### Calculated maximum gap near the Fermi level, change in volume per atom and distance to the site's neighbours of point defects in crystals that contain selenium

Below, the maximum gap near the Fermi level, change in volume per atom and distance to the site's neighbours are listed for 16 point defects in crystals that contain selenium. These values were obtained from calculations with PBE+D3(BJ) in GPAW.

\begin{tabular}{lrrrrr}
\hline
crystal & crystal structure & defect & max. gap near the Fermi level (eV) & change in volume (\%) & mean distance to neighbours (Å) \\
\hline
WMo2Se6 & Cm & S-doped, cell of 27 atoms & 0.77 & -0.63 & 2.408 \\
WSeS & P6\_3mc & Re-doped, cell of 24 atoms & 0.57 & -1.05 & 2.467 \\
Ga3InSe3S & P3m1 & 8.33\% Hg & 0.56 & 0.34 & 2.624 \\
GaSe & P6\_3/mmc & Si-doped, cell of 32 atoms & 0.55 & -0.70 & 2.398 \\
Ga8Se7S & P3m1 & 4.76\% As & 0.52 & -0.66 & 2.417 \\
WMoSe3S & P3m1 & 16.7\% Nb & 0.50 & 0.20 & 2.555 \\
Sn2SeS3 & Cm & Al-doped, cell of 24 atoms & 0.46 & -4.33 & 2.471 \\
Mo3SeS5 & Cm & 20\% Cl & 0.45 & 1.45 & 2.538 \\
MoSeS & P6\_3mc & Br-doped, cell of 24 atoms & 0.44 & 1.13 & 2.609 \\
ZrHf3Se3S5 & Pm & I-doped, cell of 24 atoms & 0.41 & 3.00 & 2.934 \\
WMoSe2S2 & P3m1 & Ti-doped, cell of 24 atoms & 0.41 & 0.23 & 2.459 \\
HfSe2 & CdI2 type & Br-doped, −0.5\% biaxial strain in the (0001) plane, cell of 27 atoms & 0.36 & 0.56 & 2.800 \\
ZrHfSeS3 & P3m1 & I-doped, cell of 24 atoms & 0.30 & 3.19 & 2.944 \\
W2TeSe3 & Pmn2\_1 & 16.7\% I & 0.29 & 3.34 & 2.821 \\
Se & P3\_121 & 5.56\% Cl & 0.21 & -0.78 & 2.636 \\
Ga2TeSe & P3m1 & Cd-doped, cell of 32 atoms & 0.20 & -0.39 & 2.713 \\
\hline
\end{tabular}

The maximum gap near the Fermi level and the distance to the site's neighbours broadly run in opposite directions: the crystals with a larger maximum gap near the Fermi level mostly have a smaller distance to the site's neighbours. This does not hold for Ga3InSe3S with 8.33% Hg and Ti-doped WMoSe2S2. The maximum gap near the Fermi level of Ga3InSe3S with 8.33% Hg is larger (0.56 eV against 0.41 eV), but its distance to the site's neighbours is larger, at 2.624 Å against 2.459 Å. The largest maximum gap near the Fermi level in the table is found for S-doped WMo2Se6 (0.77 eV), and the smallest for Cd-doped Ga2TeSe (0.20 eV).